For 12 point defects in crystals that contain copper we calculated the substitution energy and maximum gap near the Fermi level with PBEsol in the unnamed plane-wave code, and the table collects the results.

| crystal | crystal structure | defect | substitution energy (eV) | max. gap near the Fermi level (eV) |
|---|---|---|---|---|
| YCuO2 | R-3m | P-doped, cell of 52 atoms | 5.897 | 1.82 |
| ScInCu2O4 | P-3m1 | Zn-doped, −1% biaxial strain in the (0001) plane, cell of 32 atoms | 1.041 | 1.29 |
| Zn2GaCuS4 | I-42m | Ag-doped, cell of 32 atoms | 1.874 | 1.23 |
| CdCu2SiS4 | Pmn2_1 | Ga-doped, cell of 32 atoms | 0.405 | 1.09 |
| InCuSiSe4 | I-4 | B-doped, cell of 35 atoms | 1.541 | 1.08 |
| Cu2O | Pn-3m | In-doped, cell of 48 atoms | 0.040 | 0.60 |
| ZnCu2SiSe4 | Pmn2_1 | Ga-doped, cell of 32 atoms | 1.093 | 0.50 |
| ZnCu2GeS4 | I-42m | Cd-doped, cell of 40 atoms | 0.402 | 0.40 |
| K5CuSb2 | R-3m | Ge-doped, +1.2% biaxial strain in the (0001) plane, cell of 32 atoms | 1.837 | 0.34 |
| Cu2ZnSnS4 | I-42m | Hf-doped, cell of 32 atoms | −2.479 | 0.26 |
| GaCuTe2 | I-42d | Mg-doped, +2% biaxial strain in the (001) plane, cell of 32 atoms | −0.457 | 0.23 |
| ZnCuAgSnSe4 | I-4 | Ge-doped, cell of 32 atoms | 0.347 | 0.22 |

If you sort by substitution energy, the maximum gap near the Fermi level tends to climb along with it. It is a tendency, not a strict rule. One pair that breaks the pattern is Ge-doped K5CuSb2 and Ga-doped CdCu2SiS4. The substitution energy of Ge-doped K5CuSb2 is 1.837 eV and that of Ga-doped CdCu2SiS4 is 0.405 eV, yet the maximum gap near the Fermi level of Ge-doped K5CuSb2, 0.34 eV, is smaller than the 1.09 eV of Ga-doped CdCu2SiS4.

Look also at B-doped InCuSiSe4 and Zn-doped ScInCu2O4. Here B-doped InCuSiSe4 has the higher substitution energy, 1.541 eV against 1.041 eV, while its maximum gap near the Fermi level, at 1.08 eV, is smaller than that of Zn-doped ScInCu2O4, which is 1.29 eV. The 3 crystals that contain oxygen have a mean substitution energy of 2.326 eV. For the rest, the mean is 0.507 eV. If you scan the substitution energy column, the top value belongs to P-doped YCuO2 with 5.897 eV and the bottom value to Hf-doped Cu2ZnSnS4 with −2.479 eV. Ga-doped CdCu2SiS4 and Cd-doped ZnCu2GeS4 have nearly the same substitution energy, 0.405 eV and 0.402 eV, but their maximum gap near the Fermi level differs clearly: 1.09 eV against 0.40 eV.

The energies refer to neutral defects, where atoms are exchanged with the pure elements.